We calculated the minimum direct gap, energy above the bulk and layer spacing of 10 sheets that contain indium with rev-vdW-DF2, using VASP. The table collects the results.

| crystal | form | minimum direct gap (eV) | energy above the bulk (J/m²) | layer spacing (Å) |
|---|---|---|---|---|
| InBr | 2 layers | 1.7 | 0.3 | 6.1711 |
| In2BrCl | 2 layers | 1.6 | 0.3 | 6.1351 |
| InI | 3 layers | 1.5 | 0.4 | 6.3646 |
| InS | 2 layers | 1.3 | 0.3 | 8.1554 |
| In2SeS | 2 layers | 1.2 | 0.2 | 8.3410 |
| In2Te5 | 2 layers | 1.1 | 0.3 | 6.7773 |
| In3Se2S | 2 layers | 1.1 | 0.3 | 8.2911 |
| In6Se5S | 2 layers | 1.0 | 0.3 | 8.3474 |
| In4Te2SeS | 2 layers | 0.6 | 0.3 | 8.5531 |
| MgIn2Se4 | 2 layers | 0.5 | 0.2 | 13.2846 |

The minimum direct gap ranges from 0.5 eV for MgIn2Se4 up to 1.7 eV for InBr. Crystals with a larger minimum direct gap mostly have a smaller layer spacing. Compare In2SeS and In2Te5. The minimum direct gap of In2SeS is larger, 1.2 eV against 1.1 eV, but its layer spacing is larger: 8.3410 Å against 6.7773 Å. Mean minimum direct gap: 0.9 eV for the 5 crystals that contain selenium, 1.4 eV for all others.